### Surface energy and work function for a set of films that contain sulfur

For 11 films that contain sulfur, the surface energy and work function below were calculated with PBE in VASP.

```
crystal        crystal structure    film  surface energy (J/m²)  work function (eV)
KNi2S2(101)               I4/mmm   3.7 Å                    0.2                4.36
KNiS2(001)                  C2/c   5.1 Å                    0.4                4.76
TiS2(001)                  Fd-3m   7.2 Å                    0.4                5.73
NiSbS(001)                 P2_13   8.9 Å                    0.4                4.57
Pb6Se5S(010)                C2/m   6.6 Å                    0.5                4.39
CuS(001)                    Cmcm  13.7 Å                    0.6                3.74
BaNiS2(100)               P4/nmm   8.8 Å                    0.6                3.94
InS(010)                    Pnnm   5.3 Å                    0.6                4.67
Ti2SeS(100)                 Imm2   5.0 Å                    1.2                3.92
ZrTiCS(11-20)                R3m  10.0 Å                    1.9                3.43
Hf2S(10-10)             P6_3/mmc   8.8 Å                    2.0                3.91
```

Crystals with a larger work function mostly have a lower surface energy. An exception: InS(010) has a larger work function than KNi2S2(101) (4.67 eV against 4.36 eV), and still its surface energy of 0.6 J/m² is higher than that of KNi2S2(101), 0.2 J/m². Compare Ti2SeS(100) with CuS(001) as well. The work function of Ti2SeS(100) is larger (3.92 eV versus 3.74 eV), while its surface energy is higher (1.2 J/m² versus 0.6 J/m²), which is another exception. Ti2SeS(100) and Hf2S(10-10) nearly match in work function (3.92 eV, 3.91 eV). In surface energy they clearly do not (1.2 J/m², 2.0 J/m²).